The table lists 9 films with (100) faces. For each, it gives the work function, density of states near the Fermi level and surface energy. All values were calculated with PBE in Quantum ESPRESSO.

```
crystal        crystal structure    film  work function (eV)  DOS within 0.2 eV of the Fermi level (states/eV per atom)  surface energy (J/m²)
AlNiPdBi(100)             Pmn2_1  12.5 Å               4.374                                                      0.474                  0.942
TiSiGe(100)                 Fdd2   6.2 Å               4.021                                                      0.793                  1.781
CrO2(100)               P4_2/mnm   6.7 Å               6.109                                                      0.428                  0.937
ZrAl3(100)                I4/mmm   8.0 Å               4.248                                                      0.550                  1.693
Li9Al4(100)                  P-1   4.3 Å               2.969                                                      0.435                  0.770
TaW(100)                    P2/m   3.8 Å               3.991                                                      1.070                  3.095
YB4(100)                  P4/mbm  10.6 Å               3.729                                                      0.239                  2.470
Mo3B2(100)                P4/mbm   9.0 Å               4.394                                                      0.483                  3.031
TiTaSi2(100)                Immm   5.4 Å               4.152                                                      0.830                  2.014
```

Among these crystals, CrO2(100) has the largest work function. Li9Al4(100) has the smallest one. The work function and the surface energy show no clear relation in this table. The work function of AlNiPdBi(100) is 4.374 eV. The work function of Mo3B2(100) is 4.394 eV, nearly the same. The surface energy is 0.942 J/m² for AlNiPdBi(100) and 3.031 J/m² for Mo3B2(100).